### Calculated distance to the site's neighbours and change in volume per atom for cobalt-doped crystals

The table below lists 15 cobalt-doped crystals with their distance to the site's neighbours and change in volume per atom. All of these values come from PBEsol calculations run in Quantum ESPRESSO 7.5.

\begin{tabular}{lrrrr}
\hline
crystal & crystal structure & defect & mean distance to neighbours (Å) & change in volume (\%) \\
\hline
Ca2Si & Pnma & Co-doped, cell of 24 atoms & 2.49 & -3.809 \\
PdF4 & I4\_1md & Co-doped, cell of 30 atoms & 1.82 & -2.457 \\
Ga2Pt & antifluorite & Co-doped, cell of 24 atoms & 2.42 & -2.194 \\
SiGe & C2/m & Co-doped, cell of 32 atoms & 2.21 & -1.339 \\
CuSn & NiAs type & Co-doped, cell of 32 atoms & 2.57 & -1.324 \\
AlNi & CsCl type & Co-doped, cell of 32 atoms & 2.47 & -0.936 \\
Mo & bcc & Co-doped, cell of 32 atoms & 2.70 & -0.842 \\
Cu2O & Pn-3m & Co-doped, cell of 24 atoms & 1.80 & -0.421 \\
PdIrGe & P4/nmm & Co-doped, cell of 24 atoms & 2.45 & -0.397 \\
ZrFe2 & cubic Laves & Co-doped, cell of 24 atoms & 2.45 & -0.252 \\
Zr2Fe & I4/mcm & Co-doped, cell of 24 atoms & 2.71 & -0.027 \\
Ti2VN3 & I4/mmm & Co-doped, cell of 30 atoms & 2.09 & -0.021 \\
MnN & zinc blende & Co-doped, cell of 32 atoms & 1.86 & 0.026 \\
NaFeAs & P4/nmm & Co-doped, cell of 24 atoms & 2.32 & 0.090 \\
Mn2AlB2 & Cmmm & Co-doped, cell of 25 atoms & 2.13 & 0.117 \\
\hline
\end{tabular}

In this table there is no clear connection between the distance to the site's neighbours and the change in volume per atom.